For 7 crystals of space group P4/nmm I calculated the basal-plane product of resistivity and mean free path and volume per atom with PBEsol, running the calculations in the unnamed code. The table lists the results.

| crystal | basal-plane product of resistivity and mean free path (×10⁻¹⁶ Ω m²) | volume per atom (Å³) |
|---|---|---|
| NiRu | 3.980 | 12.0 |
| Ti2Pd | 7.263 | 15.8 |
| Nb2Pd | 8.439 | 16.6 |
| ScHfSb | 11.024 | 22.1 |
| TiAu | 11.183 | 16.4 |
| ZrAu | 11.749 | 19.3 |
| YTiGe | 15.191 | 20.4 |

Most crystals with a larger volume per atom also come out with a larger basal-plane product of resistivity and mean free path. This does not hold for ScHfSb and ZrAu: ScHfSb has the larger volume per atom of the two, 22.1 Å³ against 19.3 Å³, and still the smaller basal-plane product of resistivity and mean free path, 11.024 ×10⁻¹⁶ Ω m² against 11.749 ×10⁻¹⁶ Ω m².